This table covers 9 crystals of space group R3m that contain phosphorus. Their density and Debye temperature were calculated with MACE-MPA-0 using MACE.

| crystal | density (g/cm³) | elastic Debye temperature (K) |
|---|---|---|
| In5P3N2 | 5.263 | 286 |
| Ga2AsP | 4.587 | 349 |
| AlGaPN | 3.701 | 450 |
| Al2AsP | 3.026 | 427 |
| Al6InSb5P2 | 4.057 | 270 |
| Al4Ga3As3P4 | 3.611 | 398 |
| Al2Ga5As5P2 | 4.370 | 343 |
| In2AsP | 4.951 | 242 |
| InTlP2 | 5.802 | 210 |

The Debye temperature and the density mostly move in opposite directions in this table. Ga2AsP runs against this tendency: its Debye temperature of 349 K is higher than that of Al6InSb5P2 (270 K), yet its density, 4.587 g/cm³, is higher than the 4.057 g/cm³ of Al6InSb5P2. Replacing one element by the next in its group raises the density at each step: Al2AsP 3.026 g/cm³, Ga2AsP 4.587 g/cm³, In2AsP 4.951 g/cm³.